Crystals of three elements compared by maximum atomic spin moment and Fermi velocity

Here we turn to 7 crystals of three elements. Their maximum atomic spin moment and Fermi velocity, as calculated with PBE in Quantum ESPRESSO 7.5, are listed in the table that follows. All crystal structures had first been relaxed with PBEsol, and the calculations were then carried out on those structures. The mean atomic mass in the table is not a result of the calculations but follows directly from the formula.

| crystal | mean atomic mass (u) | max. spin moment of an atom (μB) | mean Fermi velocity (×10⁵ m/s) |
|---|---|---|---|
| FeCo2Ni (P3m1) | 58.1 | 0.0 | 1.7 |
| NaNiO2 (R-3m) | 28.4 | 0.7 | 1.3 |
| Fe2PI (R-3m) | 67.4 | 1.0 | 2.0 |
| CoNiRu2 (P-6m2) | 79.9 | 1.1 | 3.6 |
| Co2RhMo (P3m1) | 79.2 | 1.8 | 3.1 |
| Fe2CoNi (I4/mmm) | 57.3 | 2.6 | 3.0 |
| TlFeCo2 (Heusler) | 94.5 | 2.9 | 5.2 |

In the table, TlFeCo2 has the highest Fermi velocity and NaNiO2 the lowest, with values of 5.2 ×10⁵ m/s and 1.3 ×10⁵ m/s respectively. The table suggests that the mean atomic mass generally follows the Fermi velocity: crystals whose Fermi velocity is higher mostly have a mean atomic mass that is higher too. The tendency does not hold for Fe2CoNi and FeCo2Ni. With a higher Fermi velocity (3.0 ×10⁵ m/s against 1.7 ×10⁵ m/s), Fe2CoNi still has a lower mean atomic mass (57.3 u against 58.1 u).